**Calculated longitudinal speed of sound and elastic constant C11 of crystals that contain bromine**

The table lists the longitudinal speed of sound and elastic constant C11 of 16 crystals that contain bromine. All values were calculated with PET-OMAD-S in UPET.

```
crystal           structure  longitudinal speed of sound (km/s)  C11 (GPa)
Cu2HgBr4              I-42m                               2.097       23.7
CsBr              rock salt                               2.259       28.6
CsKIBr                 P4mm                               2.293       19.2
KInBr2                P-3m1                               2.600       21.0
CsHgIBr2             P4/mmm                               2.658       41.9
KHgBr3     cubic perovskite                               2.805       43.1
CsCaIBr2             P4/mmm                               2.896       46.9
Sn2SbBr               P-6m2                               2.907       43.1
CsCdIBr2             P4/mmm                               3.015       50.5
LiBr               wurtzite                               3.056       27.5
K2InAgBr6             Fm-3m                               3.157       48.1
KBrF4                I4/mcm                               3.288       28.5
Ca5Br8Cl2              P4/n                               3.762       61.8
SrBrF                P4/nmm                               3.876       83.0
LiBr              rock salt                               3.894       53.9
Sr2H2BrCl              P4mm                               4.005       72.9
```

Of all entries, Sr2H2BrCl has the highest longitudinal speed of sound (4.005 km/s) and Cu2HgBr4 the lowest longitudinal speed of sound (2.097 km/s). There is a clear tendency here. Where the elastic constant C11 is higher, the longitudinal speed of sound is usually higher too. CsCaIBr2 and KBrF4 run the other way. The elastic constant C11 of CsCaIBr2, at 46.9 GPa, is higher than the 28.5 GPa of KBrF4, yet the longitudinal speed of sound of CsCaIBr2 is lower, at 2.896 km/s against 3.288 km/s. Likewise, KHgBr3 has a higher elastic constant C11 than LiBr (wurtzite), at 43.1 GPa against 27.5 GPa, and still a lower longitudinal speed of sound, at 2.805 km/s against 3.056 km/s. Crystals that contain mercury (3 of them) average 2.520 km/s in longitudinal speed of sound, against 3.154 km/s for the remainder.